The table that follows gives calculated values of effective hole mass, band gap, mean nearest-neighbour distance and effective electron mass for 8 single layers that contain selenium. All calculations were run in VASP 6.6.1 with PBE.

| crystal | hole mass (mₑ) | band gap (eV) | mean nearest-neighbour distance (Å) | electron mass (mₑ) |
|---|---|---|---|---|
| Ge3Pb5Se8 | 0.298 | 1.18 | 2.691 | 0.9 |
| ZrPt2Se2S4 | 1.358 | 1.15 | 2.444 | 0.8 |
| ZrPtSe3S | 0.338 | 0.56 | 2.534 | 0.6 |
| HfPtSe3S | 0.314 | 0.56 | 2.527 | 0.5 |
| YInSe2Cl2 | 0.948 | 2.44 | 2.595 | 0.5 |
| Sc3BiTe4Se2 | 0.452 | 0.74 | 2.841 | 0.5 |
| Mg2SiSe6S | 0.577 | 1.39 | 2.407 | 0.3 |
| Ga4Te3Se3 | 0.184 | 0.52 | 2.546 | 0.3 |

In this set, knowing the effective electron mass of a crystal says little about its mean nearest-neighbour distance.